Young's modulus and mean nearest-neighbour distance for crystals that contain scandium: calculated values

We computed Young's modulus and mean nearest-neighbour distance with SevenNet-l3i5+D3(BJ) in SevenNet for 7 crystals that contain scandium, and the table gives the results.

| crystal | Young's modulus (GPa) | mean nearest-neighbour distance (Å) |
|---|---|---|
| ScInN2 (P4/mmm) | 261 | 2.284 |
| Sc3AlIn2N6 (Cm) | 265 | 2.168 |
| GdYSc2O6 (Pmn2_1) | 197 | 2.124 |
| ScGaInN3 (Pc) | 141 | 2.021 |
| ScAlO3 (R32) | 258 | 1.959 |
| ScAl2InO6 (P-3m1) | 240 | 1.929 |
| ScAl3O6 (R3) | 297 | 1.889 |

For these crystals, the Young's modulus does not follow the mean nearest-neighbour distance in any consistent way. The largest mean nearest-neighbour distance in the table belongs to ScInN2 (2.284 Å), the smallest to ScAl3O6 (1.889 Å).